This table covers 10 crystals that contain indium. Its columns give the elastic constant C33 and transverse speed of sound. The numbers come from PET-OMAD-S calculations run in UPET. The column with the mean atomic mass needs no calculation. You can get it from the formula alone.

```
crystal              C33 (GPa)  transverse speed of sound (km/s)  mean atomic mass (u)
SrIn2 (P6/mmm)            21.5                               1.6                 105.8
LiIn3As2Se2 (P-4m2)       48.6                               1.9                  82.4
Li6InAuS4 (R-3)           65.9                               1.2                  40.1
GaIn3Sb2As2 (P-4m2)       68.4                               2.0                 100.9
InB4Sb5 (R3m)             88.2                               1.9                  76.7
ZnInAsTe (R3m)            94.3                               2.0                  95.7
GaInSe3 (P6_3/mmc)        97.7                               1.7                  84.3
Al2InAs2P (P3m1)         127.2                               2.9                  58.3
InNi (P6/mmm)            215.4                               2.3                  86.8
Sc3GaInN5 (R3m)          369.9                               4.1                  38.9
```

The elastic constant C33 is highest for Sc3GaInN5. Its value is 369.9 GPa. The elastic constant C33 is lowest for SrIn2. Its value is 21.5 GPa. A pattern appears when we sort by elastic constant C33. As the elastic constant C33 becomes higher, the transverse speed of sound mostly becomes higher. Some crystals may break the pattern. Take GaInSe3 and GaIn3Sb2As2 as a counterexample. Their elastic constant C33 values are 97.7 GPa and 68.4 GPa. Their transverse speed of sound values are 1.7 km/s and 2.0 km/s. So GaInSe3 has the higher elastic constant C33, but its transverse speed of sound is lower.